**Crystals that contain barium compared by mean nearest-neighbour distance and band gap**

This entry covers 7 crystals that contain barium. Their mean nearest-neighbour distance and band gap were calculated with vdW-DF3-opt1, using Quantum ESPRESSO.

| crystal | structure | mean nearest-neighbour distance (Å) | band gap (eV) |
|---|---|---|---|
| Ba2ZrSnO6 | Fm-3m | 2.2436 | 4.1 |
| BaNbO3 | cubic perovskite | 2.2110 | 0.0 |
| BaC2 | C2/m | 1.8172 | 2.0 |
| BaMg2AsP | P3m1 | 2.7706 | 1.1 |
| Ba3HfSn2O9 | P-3m1 | 2.2411 | 2.4 |
| BaZrO3 | cubic perovskite | 2.2703 | 3.2 |
| BaTiO3 | P4mm | 2.0926 | 1.9 |

Knowing the band gap of a crystal in this table says little about its mean nearest-neighbour distance. The largest band gap here is 4.1 eV, for Ba2ZrSnO6. The smallest is 0.0 eV, for BaNbO3.